For 8 crystals that contain copper I calculated the minimum direct gap and volume per atom with PBEsol in VASP. The results are in the table that follows. Some of these crystals exist only on paper, and calculations like these do not show which of them can be made.

```
crystal           minimum direct gap (eV)  volume per atom (Å³)
Mg4GaCuO6 (P2/m)                     0.85                  9.59
Mn2CuSbSe4 (Cm)                      0.47                 23.25
CuAsSe2 (I-42d)                      0.42                 23.85
HfZnCu2S4 (I-4)                      1.59                 19.24
RbCuH2O2 (C2)                        2.37                 15.45
CuCl (I4_1/amd)                      1.43                 20.18
Na2CuP (Cmcm)                        0.74                 19.24
CdCu2SiSe4 (I-4)                     0.43                 22.09
```

Sorting the table by volume per atom puts most crystals in roughly the reverse order by minimum direct gap, so a larger volume per atom usually means a smaller minimum direct gap. One exception is HfZnCu2S4: its volume per atom is larger than that of Mg4GaCuO6 (19.24 Å³ against 9.59 Å³), yet its minimum direct gap is larger (1.59 eV against 0.85 eV).